Surface energy and mean nearest-neighbour distance in films with (110) faces

I ran PET-MAD-S 1.6 calculations in UPET on 12 films with (110) faces to get their surface energy and mean nearest-neighbour distance. The table gives the results.

| crystal | crystal structure | film | surface energy (J/m²) | mean nearest-neighbour distance (Å) |
|---|---|---|---|---|
| LiCdAg2(110) | P4/mmm | 6.8 Å | 0.75 | 2.71 |
| ScTaRu2(110) | Heusler | 11.1 Å | 2.51 | 2.64 |
| AlInCu(110) | Fmmm | 6.6 Å | 0.87 | 2.54 |
| HfTiSi4(110) | F222 | 4.3 Å | 2.03 | 2.45 |
| AlN(110) | zinc blende | 4.6 Å | 2.57 | 1.81 |
| HfTiCN(110) | P4/mmm | 4.4 Å | 1.82 | 2.14 |
| CaO(110) | rock salt | 13.7 Å | 1.70 | 2.31 |
| Sn4PbSe5(110) | I4/mmm | 12.0 Å | 0.13 | 2.74 |
| CdTe(110) | zinc blende | 9.2 Å | 0.28 | 2.79 |
| HfC(110) | rock salt | 13.0 Å | 3.76 | 2.25 |
| ZnNi(110) | P4/mmm | 11.5 Å | 1.83 | 2.46 |
| SrB6(110) | Pm-3m | 11.9 Å | 3.25 | 1.87 |

As a rule, a higher surface energy goes with a smaller mean nearest-neighbour distance in this table. Compare ScTaRu2(110) with CaO(110): the first has the higher surface energy (2.51 J/m² against 1.70 J/m²) and still the larger mean nearest-neighbour distance (2.64 Å against 2.31 Å). Averaged over the 3 crystals that contain hafnium, the surface energy is 2.54 J/m². For the rest it is 1.54 J/m². In this set the surface energy is lowest for Sn4PbSe5(110) (0.13 J/m²) and highest for HfC(110) (3.76 J/m²).